I ran AM05 calculations in VASP for 8 crystals of the Cu3Au type, and the table collects the resulting bulk modulus, elastic constant C11 and longitudinal speed of sound.

```json
[
  {"crystal": "Au3Pd", "bulk modulus (GPa)": 181, "C11 (GPa)": 207.60, "longitudinal speed of sound (km/s)": 3.6},
  {"crystal": "NiAu3", "bulk modulus (GPa)": 183, "C11 (GPa)": 207.75, "longitudinal speed of sound (km/s)": 3.6},
  {"crystal": "GaIr3", "bulk modulus (GPa)": 310, "C11 (GPa)": 380.64, "longitudinal speed of sound (km/s)": 4.8},
  {"crystal": "ScPt3", "bulk modulus (GPa)": 227, "C11 (GPa)": 335.18, "longitudinal speed of sound (km/s)": 4.7},
  {"crystal": "InIr3", "bulk modulus (GPa)": 283, "C11 (GPa)": 356.10, "longitudinal speed of sound (km/s)": 4.7},
  {"crystal": "MnNi3", "bulk modulus (GPa)": 201, "C11 (GPa)": 287.81, "longitudinal speed of sound (km/s)": 6.2},
  {"crystal": "CoPt3", "bulk modulus (GPa)": 269, "C11 (GPa)": 373.37, "longitudinal speed of sound (km/s)": 4.6},
  {"crystal": "ScGa3", "bulk modulus (GPa)": 83, "C11 (GPa)": 149.92, "longitudinal speed of sound (km/s)": 4.8}
]
```

On the whole, the bulk modulus rises along with the elastic constant C11: where the elastic constant C11 is higher, the bulk modulus is usually higher too. CoPt3 goes against this. Its elastic constant C11 is higher than that of InIr3 (373.37 GPa against 356.10 GPa), yet its bulk modulus is lower (269 GPa against 283 GPa). Looking at the bulk modulus, the range runs from 83 GPa for ScGa3 up to 310 GPa for GaIr3.